We calculate the volume per atom and density of 17 crystals of space group R-3m with PBEsol, using Quantum ESPRESSO, and collect the values in the table below.

| crystal | volume per atom (Å³) | density (g/cm³) |
|---|---|---|
| BaNa6As | 34.0 | 2.136 |
| MgTi | 18.6 | 3.228 |
| NaIF2 | 22.6 | 3.457 |
| Al3Ni | 14.2 | 4.091 |
| Ti2AlB6 | 8.4 | 4.133 |
| CaNi4O8 | 11.7 | 4.400 |
| GaAs | 23.0 | 5.214 |
| InSbS2 | 23.6 | 5.296 |
| Ba2ZnB2O6 | 12.3 | 5.600 |
| Ti2AsC | 13.1 | 5.783 |
| FeO | 9.2 | 6.454 |
| Sn5Te3Se2 | 29.0 | 6.487 |
| Y2HfB6 | 11.1 | 7.017 |
| Rb3Au3Sb2 | 31.9 | 7.096 |
| LaMg2Ni9 | 13.2 | 7.514 |
| TiNb3N4 | 10.2 | 7.787 |
| NbCu | 14.8 | 8.762 |

Of all entries, NbCu reaches the highest density (8.762 g/cm³), while BaNa6As shows the lowest (2.136 g/cm³). The density does not follow the volume per atom in any clear way here. Mean atomic mass in u, divided by volume per atom in Å³ and multiplied by 1.6605, gives the density in g/cm³.